**Electron affinity, minimum direct gap and ionisation energy of films that contain arsenic**

Here we look at 8 films that contain arsenic. For each of them the table gives the electron affinity, minimum direct gap and ionisation energy, calculated with HSEsol in VASP. These calculations start from structures that had been relaxed with PBE, not with the method used for the values themselves.

```
crystal            crystal structure    film  electron affinity (eV)  minimum direct gap (eV)  ionisation energy (eV)
Al2SbAs(11-20)                  P3m1   8.4 Å                   3.679                      2.0                     5.6
Al2InAs3(010)                   Imm2   6.2 Å                   4.899                      1.3                     5.6
AlGa2As3(100)                  I-4m2   6.1 Å                   4.713                      1.4                     5.6
AlGaSbAs(11-20)                 P3m1   4.2 Å                   3.577                      2.3                     5.8
Al5SbAs3P(010)                  Imm2   4.1 Å                   3.489                      2.1                     5.6
GaInAs2(11-20)                   R3m   4.2 Å                   3.477                      2.4                     5.7
Al2AsP(11-20)                   P3m1  11.9 Å                   3.710                      2.3                     6.0
AlGa2Sb2As(11-20)               P3m1   6.5 Å                   4.609                      1.0                     5.3
```

There is a tendency in the table for the ionisation energy to be higher where the minimum direct gap is larger. The tendency is not without exceptions. Compare GaInAs2(11-20) with Al2AsP(11-20): the minimum direct gap of GaInAs2(11-20), 2.4 eV, is larger than the 2.3 eV of Al2AsP(11-20), and yet the ionisation energy of GaInAs2(11-20), 5.7 eV, is lower than that of Al2AsP(11-20), 6.0 eV. Among the crystals in the table, GaInAs2(11-20) has the largest minimum direct gap (2.4 eV), and AlGa2Sb2As(11-20) has the smallest minimum direct gap (1.0 eV).